Computed values of change in volume per atom and distance to the site's neighbours for point defects in crystals that contain cobalt

Below are 12 point defects in crystals that contain cobalt with their change in volume per atom and distance to the site's neighbours. All values are calculated, with SevenNet-l3i5 in SevenNet.

\begin{tabular}{lrrrr}
\hline
crystal & crystal structure & defect & change in volume (\%) & mean distance to neighbours (Å) \\
\hline
Co3S4 & Fd-3m & 6.25\% Te & 2.7 & 2.47 \\
Co & hcp & 6.25\% Zn & 1.9 & 2.52 \\
NbCo3 & P4/mmm & 8.33\% Pt, −2\% biaxial strain in the (001) plane & 1.5 & 2.63 \\
Al7Co & P2/m & 7.14\% Ge & 1.3 & 2.89 \\
MnAlCo2 & Heusler & 12.5\% Ni & 0.7 & 2.52 \\
CoNi2 & I4/mmm & Fe-doped, cell of 27 atoms & 0.4 & 2.48 \\
NbCoPb & Imm2 & 25\% Fe, +3\% biaxial strain in the (110) plane & 0.0 & 2.62 \\
TaCo6W & P-6m2 & 5.56\% Ni & 0.0 & 2.56 \\
ZrInFeCo & F-43m & 12.5\% Ta & -0.4 & 2.57 \\
CoNiF4 & Cmmm & Cr-doped, cell of 24 atoms & -0.4 & 1.98 \\
Lu2Al8Co & P4/mmm & Nb-doped, cell of 33 atoms & -1.9 & 2.89 \\
CoSi & P2\_13 & 25\% Be & -2.9 & 2.51 \\
\hline
\end{tabular}

The change in volume per atom of Co with 6.25% Zn is 1.9 % and that of CoSi with 25% Be is -2.9 %, although the distance to the site's neighbours of the two hardly differs (2.52 Å and 2.51 Å). Knowing the distance to the site's neighbours of a crystal in this table tells little about its change in volume per atom.